The 8 point defects in crystals that contain aluminium in the table were treated with MACE-MPA-0+D3(BJ) in MACE, and their distance to the site's neighbours and change in volume per atom are given as calculated.

```
crystal	crystal structure	defect	mean distance to neighbours (Å)	change in volume (%)
AlGaIn2O6	R3	Hg-doped, cell of 40 atoms	2.3255	3.826
AlGa2SbP2	P3m1	Sn-doped, cell of 24 atoms	2.5810	3.128
LaY2AlO6	R3	16.7% N	2.2446	2.002
MnAlFe2	Immm	Cd-doped, +0.75% biaxial strain in the (100) plane, cell of 32 atoms	2.5522	1.214
GaAlAs2	P3m1	Sn-doped, cell of 48 atoms	2.6027	0.463
Al2In2AsP3	Pm	Si-doped, cell of 32 atoms	2.4707	-0.262
AlSb	zinc blende	Ni-doped, cell of 54 atoms	2.4688	-0.724
GaAlSb2	R3m	Si-doped, cell of 28 atoms	2.4268	-1.837
```

At the top of the change in volume per atom scale stands Hg-doped AlGaIn2O6 with 3.826 %, at the bottom Si-doped GaAlSb2 with −1.837 %. Between the distance to the site's neighbours and the change in volume per atom of these crystals there is no clear connection.